This page lists the density of states near the Fermi level, maximum atomic spin moment, lattice parameter a and elastic constant C11 of 9 crystals of the Cu3Au type. I calculated all values with PBEsol in VASP 6.6.1.

```
crystal  DOS within 0.2 eV of the Fermi level (states/eV per atom)  max. spin moment of an atom (μB)   a (Å)  C11 (GPa)
MnCo3                                                        1.391                               2.2  3.4358     327.64
CoNi3                                                        1.523                               1.7  3.4635     318.74
Co3Ge                                                        1.665                               1.0  3.5155     227.77
Fe3Si                                                        0.901                               2.0  3.5245     237.93
Mn3Si                                                        1.010                               1.6  3.5385     265.71
Mn3Pd                                                        1.246                               0.5  3.5764     419.72
HfCo3                                                        1.244                               1.0  3.6650     272.04
NiPd3                                                        1.769                               0.8  3.7908     260.36
GdPt3                                                        0.669                               6.8  4.0803     277.20
```

- Of all entries, Mn3Pd has the highest elastic constant C11, at 419.72 GPa, and Co3Ge has the lowest, at 227.77 GPa.
- Density of states near the Fermi level does not follow elastic constant C11 in any obvious way in these data.
- Mean elastic constant C11: 337.69 GPa for the 3 crystals that contain manganese, 265.67 GPa for all others.
- For HfCo3 the elastic constant C11 is 272.04 GPa and for GdPt3 it is 277.20 GPa, nearly the same, while the density of states near the Fermi level is 1.244 states/eV per atom for HfCo3 and 0.669 states/eV per atom for GdPt3.